I calculated the electron affinity, minimum direct gap, ionisation energy and mean nearest-neighbour distance of 18 films with (010) faces that contain nitrogen with PBE, using Quantum ESPRESSO 7.5, and collect the results in the table below.

| crystal | crystal structure | film | electron affinity (eV) | minimum direct gap (eV) | ionisation energy (eV) | mean nearest-neighbour distance (Å) |
|---|---|---|---|---|---|---|
| Ge2SiN4(010) | P2_1/m | 4.6 Å | 5.50 | 0.54 | 6.0 | 1.743 |
| Si2GeN4(010) | P2_1/m | 6.0 Å | 4.60 | 1.56 | 6.2 | 1.698 |
| YSc2AlN4(010) | C2/m | 4.8 Å | 2.88 | 0.55 | 3.4 | 2.026 |
| ScInN2(010) | Cmmm | 18.3 Å | 3.51 | 0.87 | 3.8 | 2.243 |
| ScAl3N4(010) | Cm | 4.8 Å | 2.87 | 1.97 | 4.8 | 1.863 |
| Sc4AlInN6(010) | Cmmm | 13.4 Å | 3.37 | 0.44 | 3.8 | 2.146 |
| AlGaIn2N4(010) | Cm | 6.7 Å | 4.45 | 1.03 | 5.5 | 1.939 |
| SiGeN2O(010) | Cc | 11.4 Å | 4.24 | 2.39 | 6.6 | 1.697 |
| MgSiN2(010) | Pna2_1 | 16.2 Å | 2.47 | 3.23 | 5.5 | 1.815 |
| YSc2N3(010) | Immm | 9.4 Å | 3.16 | 0.16 | 3.3 | 2.234 |
| Sc3Al2N5(010) | Immm | 6.6 Å | 3.13 | 0.82 | 4.0 | 2.118 |
| InAlN2(010) | Pmc2_1 | 11.6 Å | 4.19 | 1.04 | 5.1 | 1.954 |
| Sc2AlInN4(010) | C2/m | 6.4 Å | 3.44 | 0.49 | 3.9 | 2.017 |
| Ti2N2O(010) | Cc | 7.7 Å | 4.54 | 1.77 | 6.3 | 1.880 |
| GaAlN2(010) | Cm | 7.9 Å | 3.61 | 2.10 | 5.7 | 1.873 |
| Sc2AlN3(010) | Immm | 8.9 Å | 3.15 | 0.69 | 3.8 | 2.127 |
| HfGeN2O(010) | Cc | 12.5 Å | 2.84 | 1.70 | 4.5 | 1.830 |
| ZnGeN2(010) | Pna2_1 | 6.5 Å | 4.41 | 1.66 | 6.0 | 1.860 |

The mean nearest-neighbour distance ranges from 1.697 Å for SiGeN2O(010) to 2.243 Å for ScInN2(010). Crystals with a larger mean nearest-neighbour distance tend to have a lower ionisation energy, although the trend is not strict.

An exception is Ti2N2O(010): its mean nearest-neighbour distance of 1.880 Å is larger than that of MgSiN2(010) (1.815 Å), but its ionisation energy is higher, 6.3 eV compared with 5.5 eV. The crystals ScAl3N4(010) and Ti2N2O(010) have nearly the same mean nearest-neighbour distance, 1.863 Å and 1.880 Å, yet their ionisation energies differ clearly, 4.8 eV against 6.3 eV.